What you see in the table are the net spin moments per atom of 12 crystals that contain cerium, calculated with PBE using VASP. These calculations use structures that were relaxed with a different method, PBEsol. We didn't compute the mean atomic mass. It is set by the formula of each crystal.

```
crystal	mean atomic mass (u)	net moment per atom (μB)
CeB3C3 (R3m)	29.8	0.039
CeCuSn (P6_3/mmc)	107.5	0.317
CeMg4Ag2Pt (R-3m)	81.0	0.132
Ce2AlBiO6 (P4/mmm)	61.2	0.240
CeCrAsS (P4/nmm)	74.8	0.000
Ce2AlRuO6 (P4/mmm)	50.4	0.130
CeYIr6B4 (P6/mmm)	118.8	0.015
Ce2TiAlO6 (P4/mmm)	45.1	0.302
LaCeCu2Sn2 (P-3m1)	107.3	0.149
CeGa2Ir2 (I4/mmm)	132.8	0.155
LaCeCu2Sn2 (P-6m2)	107.3	0.138
CeAl2Ir2 (I4/mmm)	115.7	0.154
```

Of all the crystals here, CeCuSn has the largest net spin moment per atom, at 0.317 μB, and CeCrAsS has the smallest, at 0.000 μB. The mean atomic mass and the net spin moment per atom seem unrelated for these crystals, at least in any way the table makes clear. Take CeCuSn and LaCeCu2Sn2 (P-3m1), with mean atomic mass values of 107.5 u and 107.3 u. Those are nearly the same, but the net spin moment per atom comes out as 0.317 μB for CeCuSn and 0.149 μB for LaCeCu2Sn2 (P-3m1). Group the crystals into those that contain oxygen, 3 of them, and the others. The mean net spin moment per atom is 0.224 μB for the first group and 0.122 μB for the second.